### The mean nearest-neighbour distance and work function of films that contain nitrogen

Here I collect 16 films that contain nitrogen and give their mean nearest-neighbour distance and work function, each calculated with r2SCAN using the unnamed code.

| crystal | crystal structure | film | mean nearest-neighbour distance (Å) | work function (eV) |
|---|---|---|---|---|
| Nb2CN(11-20) | R-3m | 6.3 Å | 2.090 | 3.676 |
| ZrHfN2(110) | P4/mmm | 6.8 Å | 2.214 | 2.111 |
| WN2(11-20) | P-6m2 | 7.2 Å | 1.592 | 3.804 |
| Hf5N4(10-11) | R-3m | 5.5 Å | 2.113 | 3.864 |
| TiN(110) | rock salt | 5.9 Å | 2.001 | 3.173 |
| Ti2AlN(11-20) | P6_3/mmc | 7.5 Å | 2.194 | 3.291 |
| Nb2N3(10-10) | P-3m1 | 5.2 Å | 1.780 | 3.848 |
| HfTi5N6(100) | C2/m | 12.9 Å | 2.087 | 2.731 |
| Ta6C2N(11-20) | P312 | 5.4 Å | 2.082 | 3.767 |
| VMoN2(10-10) | P-3m1 | 4.8 Å | 2.017 | 4.529 |
| WN(11-20) | WC type | 7.1 Å | 2.130 | 4.499 |
| WMoN2(10-10) | P-3m1 | 4.9 Å | 2.079 | 4.611 |
| Ta4N5(001) | I4/m | 8.5 Å | 2.063 | 2.975 |
| Ta2N(11-20) | P-31m | 5.3 Å | 2.075 | 3.915 |
| ZrV2CN2(11-20) | P3m1 | 6.1 Å | 1.944 | 3.427 |
| VWN2(100) | Imm2 | 8.4 Å | 2.050 | 4.583 |

Of all the crystals here, WMoN2(10-10) has the largest work function (4.611 eV), while ZrHfN2(110) has the smallest (2.111 eV). If I sort the crystals by mean nearest-neighbour distance, the work functions show no clear pattern along the list.